This table lists 13 films that contain phosphorus with their minimum direct gap, surface energy and electron affinity. All values were calculated with PBEsol in SIESTA 5.4.2.

```
crystal           crystal structure    film  minimum direct gap (eV)  surface energy (J/m²)  electron affinity (eV)
B4PN3(010)                       Cm   3.9 Å                     0.66                    2.0                    4.97
AgP2(001)                    P2_1/c  14.2 Å                     0.36                    1.2                    4.91
AlGa2P3(100)                  I-4m2   7.7 Å                     1.75                    0.9                    4.24
AlGa2AsP2(100)                I-4m2   7.8 Å                     1.63                    0.9                    4.13
Ga4InP5(11-20)                  R3m   5.9 Å                     0.57                    0.9                    4.87
GaAlP2(110)                  Pmc2_1  10.0 Å                     1.52                    0.8                    3.88
Ga3As2P(010)                   Imm2   5.9 Å                     0.77                    0.8                    4.87
AlIn2P3(010)                   Imm2  18.2 Å                     1.56                    0.7                    3.96
Ga2In3As2P3(010)               Imm2   8.2 Å                     1.03                    0.7                    4.00
Li3PS4(100)                   I-42m   8.3 Å                     2.07                    0.6                    3.41
In5As2P3(11-20)                 R3m   4.2 Å                     1.99                    0.5                    3.47
In2SbP(11-20)                  P3m1   4.4 Å                     1.63                    0.4                    3.52
TlSbPBr(11-20)                  R3m   7.9 Å                     1.19                    0.3                    3.06
```

Crystals with a larger electron affinity mostly have a higher surface energy as well, though the rule does not hold for every pair. One exception is Ga3As2P(010): its electron affinity is larger than that of AlGa2AsP2(100) (4.87 eV against 4.13 eV), yet its surface energy is lower, at 0.8 J/m² against 0.9 J/m².